The table below lists the surface energy, work function and density of states near the Fermi level of 10 films that contain nitrogen, all calculated with PBE in GPAW 26.7.0.

| crystal | crystal structure | film | surface energy (J/m²) | work function (eV) | DOS within 0.2 eV of the Fermi level (states/eV per atom) |
|---|---|---|---|---|---|
| Ta3CN2(010) | Amm2 | 18.5 Å | 3.063 | 4.444 | 0.35 |
| TaVN(100) | P4/nmm | 6.1 Å | 2.977 | 3.840 | 0.96 |
| Hf2TiN3(10-10) | P-3m1 | 10.9 Å | 2.545 | 3.963 | 0.38 |
| TiVW2N2(100) | Imm2 | 8.4 Å | 1.934 | 3.836 | 0.72 |
| Ti2N(001) | I4_1/amd | 4.4 Å | 1.708 | 3.308 | 0.57 |
| ZrHfN2(110) | P4/mmm | 11.4 Å | 1.415 | 2.300 | 0.33 |
| HfTiCN(110) | P4/mmm | 6.8 Å | 1.337 | 3.075 | 0.29 |
| HfTi2N3(110) | I4/mmm | 6.5 Å | 1.282 | 2.567 | 0.37 |
| TiNb2CN2(110) | I4mm | 8.8 Å | 1.274 | 3.203 | 0.49 |
| Ba2N(11-20) | R-3m | 6.0 Å | 0.337 | 2.125 | 0.59 |

Of all the crystals in the table, Ta3CN2(010) has the largest work function (4.444 eV) and Ba2N(11-20) the smallest (2.125 eV). In general, the work function and the surface energy go up together, although not in every case. TiNb2CN2(110) and ZrHfN2(110) depart from this pattern. The work function is larger for TiNb2CN2(110) (3.203 eV) than for ZrHfN2(110) (2.300 eV), yet the surface energy of TiNb2CN2(110), at 1.274 J/m², is lower than the 1.415 J/m² found for ZrHfN2(110).